Calculated volume per atom and minimum direct gap for 11 crystals that contain sulfur. Method LAK, program VASP. The mean atomic mass column comes from the formula, not from the calculations.

| crystal | structure | volume per atom (Å³) | mean atomic mass (u) | minimum direct gap (eV) |
|---|---|---|---|---|
| La2SO2 | P-3m1 | 20.446 | 68.4 | 3.75 |
| Pb2SO5 | C2/m | 15.895 | 65.8 | 3.69 |
| Cs2Ga2SO3 | R-3m | 22.555 | 60.7 | 2.97 |
| ZnS | rock salt | 16.792 | 48.7 | 2.95 |
| Sr2TeS | R-3m | 33.162 | 83.7 | 2.80 |
| Au2S | Pn-3m | 25.582 | 142.0 | 2.43 |
| ZrHfS4 | I-4m2 | 24.785 | 66.3 | 1.72 |
| ZrS2 | Fd-3m | 24.529 | 51.8 | 1.05 |
| TiPbS3 | P4mm | 25.715 | 70.2 | 1.00 |
| InAgSeS | I2_12_12_1 | 27.771 | 83.4 | 0.95 |
| ZnHgSeS | R3m | 25.460 | 94.3 | 0.36 |

Range of minimum direct gap: from 0.36 eV for ZnHgSeS to 3.75 eV for La2SO2. In most rows a larger volume per atom goes with a smaller minimum direct gap. Sr2TeS and ZnHgSeS go against the trend. Volume per atom: 33.162 Å³ and 25.460 Å³. Minimum direct gap: 2.80 eV and 0.36 eV, so the minimum direct gap of Sr2TeS is larger. Pair Au2S/TiPbS3. Volume per atom: 25.582 Å³/25.715 Å³, nearly equal. Minimum direct gap: 2.43 eV/1.00 eV, clearly apart.